### Computed maximum zone-centre phonon frequency without LO shift and mean nearest-neighbour distance of crystals of space group Pm

Calculations with SevenNet-l3i5 in SevenNet 0.13.0 supplied the maximum zone-centre phonon frequency without LO shift and mean nearest-neighbour distance shown for the 9 crystals of space group Pm in this table.

| crystal | max. phonon at Γ, no LO shift (cm⁻¹) | mean nearest-neighbour distance (Å) |
|---|---|---|
| PdIr3Si3Ge | 395.67 | 2.4409 |
| Ni3PtSi2Pb2 | 404.48 | 2.4156 |
| Ni3PtSi2Sn2 | 384.04 | 2.4012 |
| Ni7PdSiGe7 | 331.21 | 2.3700 |
| Ni3PtSi2Ge2 | 373.36 | 2.3462 |
| Zr4Nb2CN5 | 603.55 | 2.2532 |
| LaYSc2O6 | 648.98 | 2.1271 |
| Zr2TiWO8 | 726.03 | 2.0436 |
| ScAl3O6 | 1094.89 | 1.7640 |

At 1094.89 cm⁻¹, the maximum zone-centre phonon frequency without LO shift of ScAl3O6 is the highest listed, whereas that of Ni7PdSiGe7, at 331.21 cm⁻¹, is the lowest. The maximum zone-centre phonon frequency without LO shift and the mean nearest-neighbour distance largely move against each other, and a smaller mean nearest-neighbour distance is found mostly among the crystals whose maximum zone-centre phonon frequency without LO shift is higher.

Among the crystals that break the pattern are PdIr3Si3Ge and Ni7PdSiGe7, where a higher maximum zone-centre phonon frequency without LO shift for PdIr3Si3Ge (395.67 cm⁻¹ against 331.21 cm⁻¹) goes with a larger mean nearest-neighbour distance (2.4409 Å against 2.3700 Å). For Ni3PtSi2Ge2 373.36 cm⁻¹, Ni3PtSi2Sn2 384.04 cm⁻¹, Ni3PtSi2Pb2 404.48 cm⁻¹, the maximum zone-centre phonon frequency without LO shift climbs at every step as the changing element moves further down its group.